Calculated with PBE+D3 in SIESTA, the mean nearest-neighbour distance and surface energy of 7 films with (110) faces are set out below.

```json
[
  {"crystal": "InSb(110)", "crystal structure": "zinc blende", "film": "7.0 Å", "mean nearest-neighbour distance (Å)": 2.8715, "surface energy (J/m²)": 0.554},
  {"crystal": "CsF(110)", "crystal structure": "rock salt", "film": "8.5 Å", "mean nearest-neighbour distance (Å)": 2.8287, "surface energy (J/m²)": 0.441},
  {"crystal": "CsKF2(110)", "crystal structure": "P4/mmm", "film": "8.8 Å", "mean nearest-neighbour distance (Å)": 2.7750, "surface energy (J/m²)": 0.253},
  {"crystal": "CdS(110)", "crystal structure": "zinc blende", "film": "8.2 Å", "mean nearest-neighbour distance (Å)": 2.5068, "surface energy (J/m²)": 0.604},
  {"crystal": "ZnSe(110)", "crystal structure": "zinc blende", "film": "11.9 Å", "mean nearest-neighbour distance (Å)": 2.4518, "surface energy (J/m²)": 0.591},
  {"crystal": "CdO(110)", "crystal structure": "zinc blende", "film": "7.2 Å", "mean nearest-neighbour distance (Å)": 2.1649, "surface energy (J/m²)": 1.038},
  {"crystal": "AlN(110)", "crystal structure": "zinc blende", "film": "4.6 Å", "mean nearest-neighbour distance (Å)": 1.8369, "surface energy (J/m²)": 2.825}
]
```

Where the mean nearest-neighbour distance is larger, the surface energy is generally lower. InSb(110) is an exception: its mean nearest-neighbour distance is larger than that of CsKF2(110) (2.8715 Å against 2.7750 Å), yet its surface energy is higher (0.554 J/m² against 0.253 J/m²). At 2.8715 Å, the mean nearest-neighbour distance of InSb(110) is the largest in the table. The mean nearest-neighbour distance of AlN(110), at 1.8369 Å, is the smallest.